Results for films that contain oxygen: ionisation energy, electron affinity and band gap

The 10 films that contain oxygen in the following table were each treated with PBEsol+D3 in SIESTA 5.4.2, and the table shows the calculated ionisation energy, electron affinity and band gap. The geometries come from an earlier relaxation with PBE.

| crystal | crystal structure | film | ionisation energy (eV) | electron affinity (eV) | band gap (eV) |
|---|---|---|---|---|---|
| InCuO2(11-20) | P6_3/mmc | 8.4 Å | 4.6 | 4.4 | 0.20 |
| Cd2SiO4(010) | Pbam | 14.6 Å | 5.2 | 4.7 | 0.43 |
| GeSnO4(001) | I4_1/a | 5.5 Å | 7.6 | 6.5 | 1.15 |
| ZnO(10-10) | wurtzite | 8.5 Å | 5.9 | 4.7 | 1.23 |
| Mg2ZnCdO4(11-20) | P3m1 | 8.4 Å | 5.4 | 3.9 | 1.47 |
| ZnCdO2(11-20) | R3m | 3.4 Å | 5.4 | 3.6 | 1.71 |
| Mg2SnO4(100) | Pbam | 5.2 Å | 6.5 | 4.5 | 2.06 |
| MgZnO2(11-20) | R3m | 6.5 Å | 5.6 | 3.5 | 2.09 |
| LaAlO3(100) | I4/mcm | 5.4 Å | 5.7 | 1.9 | 3.72 |
| Al2O3(100) | C2/m | 5.8 Å | 7.1 | 3.1 | 4.04 |

Al2O3(100) has the largest band gap in the table, at 4.04 eV, whereas the smallest band gap belongs to InCuO2(11-20), at 0.20 eV. On the whole, the band gap is smaller where the electron affinity is larger. The trend does not hold everywhere. Compare ZnO(10-10) and InCuO2(11-20), with an electron affinity of 4.7 eV and 4.4 eV respectively. Although ZnO(10-10) has the larger electron affinity, its band gap of 1.23 eV is larger than the 0.20 eV found for InCuO2(11-20).